For 14 crystals that contain sulfur we give the formation energy, shear modulus, volume per atom and elastic constant C12. All values were computed with PBE+D3(BJ) using the unnamed plane-wave code.

```
crystal      structure  formation energy (eV/atom)  shear modulus (GPa)  volume per atom (Å³)  C12 (GPa)
Zr2CS2          I4/mmm                       −0.91                   36                19.822       94.6
GeSeS            P-3m1                       −0.25                   21                20.836       48.5
SiSnS4           P-4m2                       −0.51                   17                22.935       −2.7
Zr4Te3Se3S2       P3m1                       −1.11                   16                25.275       39.3
Sn2Se3S           P3m1                       −0.41                   20                24.803       29.5
Zr3Hf4TiS16      P-3m1                       −1.64                   29                21.319       26.8
Ga4Te2SeS         P3m1                       −0.43                   17                26.445       21.3
Nb2SnS6          P-3m1                       −0.90                   32                19.732       36.6
TiSnS4           P-3m1                       −0.95                   26                20.487       32.0
Ti2SeS3           P3m1                       −1.36                   33                18.655       27.6
VSeS              P3m1                       −0.84                   39                17.386       12.4
Ga4Se3S           P3m1                       −0.60                   19                23.790       24.7
TiSn3Se4S4        P3m1                       −0.63                   22                23.031       30.8
Pt2SnS6          P-3m1                       −0.49                   33                19.179       53.9
```

Where the volume per atom is larger, the shear modulus is mostly lower. Sn2Se3S and SiSnS4 go against this: Sn2Se3S has the larger volume per atom (24.803 Å³ against 22.935 Å³), yet its shear modulus is higher (20 GPa against 17 GPa). Of all the entries, VSeS has the highest shear modulus, at 39 GPa. The lowest is that of Zr4Te3Se3S2, at 16 GPa.

Calculations of this kind do not show whether all of these crystals can be made, and some exist only on paper.